# Young's modulus, volume per atom and formation energy of crystals that contain aluminium

The table lists 11 crystals that contain aluminium with their Young's modulus, volume per atom and formation energy. All values were calculated with PET-OMAD-S in UPET.

```
crystal             Young's modulus (GPa)  volume per atom (Å³)  formation energy (eV/atom)
TiAl4Cu (P4/nmm)                       77                17.729                       0.058
Al7Sb4As3 (Cm)                         78                26.267                      -0.231
Al3GaSb2As2 (Fmm2)                     81                25.828                      -0.232
Al4BiP3 (Amm2)                         82                22.796                      -0.314
Ti2TaAl5 (P4/mmm)                     182                15.719                      -0.341
Al10Sb3As2P5 (Pm)                      87                23.265                      -0.362
AlAgSiSe4 (I-4)                        51                23.716                      -0.512
Al2CuIr (P4/mmm)                      189                13.135                      -0.569
HfTaAlC (P-3m1)                       250                15.160                      -0.653
ZrHf3Al2C2 (P3m1)                     214                16.435                      -0.726
Al4RhIr3 (Im-3m)                      284                13.294                      -0.969
```

Crystals with a larger volume per atom mostly have a lower Young's modulus. There are exceptions. Among the departures from this tendency is Al7Sb4As3. Its volume per atom of 26.267 Å³ exceeds the 23.716 Å³ of AlAgSiSe4, whereas its Young's modulus (78 GPa) is higher than the 51 GPa found for AlAgSiSe4.

These calculations do not show whether all of these crystals can be made. Some of them exist only on paper.